**Poisson's ratio, elastic constant C12 and elastic constant C33 computed for crystals that contain carbon**

The table listed the Poisson's ratio, elastic constant C12 and elastic constant C33 of 11 crystals that contain carbon, calculated with PET-OMat-S in UPET 0.3.1.

| crystal | structure | Poisson's ratio | C12 (GPa) | C33 (GPa) |
|---|---|---|---|---|
| Si5PbC6 | P3m1 | 0.1909 | 77.4 | 433.5 |
| HfTi2C3 | P-3m1 | 0.2275 | 138.7 | 442.7 |
| Si6SnC | R3m | 0.2614 | 61.8 | 175.9 |
| ZrTiWC2 | R3m | 0.2644 | 109.1 | 369.3 |
| HfVMoC2 | R3m | 0.2754 | 109.5 | 404.3 |
| Zr2HfC | P6_3/mmc | 0.2761 | 77.5 | 181.5 |
| Hf5Ti3C4 | P3m1 | 0.2775 | 93.1 | 215.1 |
| HfNbSiC | P4/mmm | 0.2894 | 150.2 | 392.4 |
| Ta3Nb5C8 | P3m1 | 0.3415 | 177.9 | 595.5 |
| TaSiC2 | P-6m2 | 0.3959 | 253.3 | 309.1 |
| CrFeCN | P3m1 | 0.4324 | 211.4 | 240.1 |

Crystals with a higher elastic constant C12 tended to have a higher Poisson's ratio as well. Compared with Zr2HfC, HfTi2C3 had a higher elastic constant C12, 138.7 GPa against 77.5 GPa, but a lower Poisson's ratio, 0.2275 against 0.2761, contrary to the tendency. CrFeCN showed the highest Poisson's ratio in the table (0.4324), while the lowest Poisson's ratio, 0.1909, was found for Si5PbC6.